# Effective electron mass, formation energy and volume per atom in crystals that contain nitrogen

I ran vdW-DF3-opt2 calculations in Quantum ESPRESSO on 7 crystals that contain nitrogen to get their effective electron mass, formation energy and volume per atom. The table gives the results. Unlike the other columns, the mean atomic mass needs no calculation, since the formula fixes it.

| crystal | structure | mean atomic mass (u) | electron mass (mₑ) | formation energy (eV/atom) | volume per atom (Å³) |
|---|---|---|---|---|---|
| HfSi5N8 | I-4 | 30.78 | 0.820 | -1.15 | 10.61 |
| ZrSi5N8 | I-4 | 24.55 | 1.039 | -1.12 | 10.64 |
| ScAl2B3N6 | P31m | 17.95 | 0.862 | -1.03 | 8.91 |
| Sc2AlB3N6 | P31m | 19.45 | 1.225 | -0.95 | 9.51 |
| Si5SnN8 | I-4 | 26.51 | 0.393 | -0.88 | 10.56 |
| Al3B3SbP2N3 | P31m | 28.26 | 0.277 | -0.66 | 12.43 |
| Al4PN3 | Pm-3m | 22.62 | 0.252 | -0.63 | 10.54 |

Where the effective electron mass is larger, the formation energy tends to be lower, with some exceptions. Compare Sc2AlB3N6 with HfSi5N8: the first has the larger effective electron mass (1.225 mₑ against 0.820 mₑ) and still the higher formation energy (-0.95 eV/atom against -1.15 eV/atom). I get a mean formation energy of -1.05 eV/atom for the 3 crystals that contain silicon and -0.82 eV/atom for the remaining ones.